The table below lists the ionisation energy and minimum direct gap of 10 films that contain phosphorus, all calculated with HSE03 in VASP. The crystal structures were relaxed beforehand with PBEsol.

| crystal | crystal structure | film | ionisation energy (eV) | minimum direct gap (eV) |
|---|---|---|---|---|
| Al4InP5(11-20) | R3m | 7.8 Å | 6.0 | 2.1 |
| In3SbAsP(010) | Imm2 | 4.4 Å | 5.1 | 1.5 |
| AlInP2(11-20) | R3m | 10.0 Å | 5.8 | 1.9 |
| Al4GaP5(11-20) | R3m | 3.9 Å | 6.3 | 2.8 |
| AlGaInP3(11-20) | P3m1 | 4.0 Å | 6.0 | 2.7 |
| Be3Si3AsP5(11-20) | – | 11 Å, As at the surface | 5.5 | 1.4 |
| Ti2Rh2AsP(110) | – | 8 Å, P at the surface | 4.1 | 0.4 |
| B2PN(11-20) | R3m | 8.7 Å | 5.1 | 1.6 |
| Al5As3P2(010) | Cm | 7.9 Å | 5.9 | 2.0 |
| In3Sb2P(010) | Imm2 | 6.7 Å | 5.1 | 1.2 |

Crystals with a higher ionisation energy tend to have a larger minimum direct gap as well, though the trend is not strict. This does not hold for Be3Si3AsP5(11-20) and B2PN(11-20): the ionisation energy of Be3Si3AsP5(11-20) is higher (5.5 eV compared with 5.1 eV), but its minimum direct gap is smaller, 1.4 eV against 1.6 eV. The minimum direct gap spans from 0.4 eV for Ti2Rh2AsP(110) up to 2.8 eV for Al4GaP5(11-20). The 5 crystals that contain aluminium have a mean minimum direct gap of 2.3 eV, against 1.2 eV for the rest.